This table summarizes calculated values of maximum shift of a host atom, outward shift of the neighbours and defect formation energy for 14 point defects in crystals that contain sulfur. Each value comes from rev-vdW-DF2, as implemented in VASP 6.6.1.

```
crystal     crystal structure                                                                 defect  max. shift of a host atom (Å)  mean outward shift of neighbours (Å)  defect formation energy (eV)
CoSO                     P3m1                                     S-on-Co antisite, cell of 27 atoms                           0.31                                 -0.10                         0.935
TiSn2Se2S4               P3m1                            Se vacancy (next to 3 Ti), cell of 35 atoms                           0.27                                  0.25                         2.118
VReMo2S8                 Pmm2             Mo-on-S antisite (next to 2 Mo and 1 Re), cell of 24 atoms                           0.26                                 -0.13                         2.756
HfPtSe2S2                  Pm             Pt-on-S antisite (next to 1 Hf and 2 Pt), cell of 24 atoms                           0.23                                 -0.07                         1.583
HfSnS4                  P-3m1                                     S-on-Hf antisite, cell of 24 atoms                           0.22                                 -0.03                         6.323
In2SeS                  P-3m1                                     In-on-S antisite, cell of 32 atoms                           0.22                                  0.00                         2.822
Ga2SeS                    R3m                                     Ga-on-S antisite, cell of 28 atoms                           0.19                                  0.11                         3.191
WMoTe3S                  P3m1  S vacancy, +2.4% biaxial strain in the (0001) plane, cell of 23 atoms                           0.16                                  0.05                         3.620
W2TeS3                   P3m1                                     W-on-Te antisite, cell of 24 atoms                           0.14                                 -0.10                         4.179
Mo2SeS3                 P-6m2                                    Mo-on-Se antisite, cell of 36 atoms                           0.12                                 -0.11                         4.516
PdSeS                  Pca2_1                                     S-on-Se antisite, cell of 24 atoms                           0.07                                 -0.05                        -0.182
W3MoSe4S4                Pmm2                              W vacancy (site 1 of 3), cell of 23 atoms                           0.07                                  0.03                         6.293
VMoS4                   P-6m2                                     V-on-Mo antisite, cell of 24 atoms                           0.05                                 -0.05                         0.128
W2Se3S                   P3m1                       S-on-Se antisite (site 2 of 3), cell of 24 atoms                           0.02                                 -0.02                        -0.618
```

The largest maximum shift of a host atom in the table belongs to the S-on-Co antisite in CoSO (0.31 Å), and the smallest to the S-on-Se antisite in W2Se3S (0.02 Å). There is no evident connection here between the maximum shift of a host atom and the defect formation energy. For the 4 entries that contain tungsten, the mean maximum shift of a host atom comes to 0.10 Å. The other entries average 0.19 Å.

Throughout, the defects are neutral, and the energies assume that atoms are exchanged with the pure elements.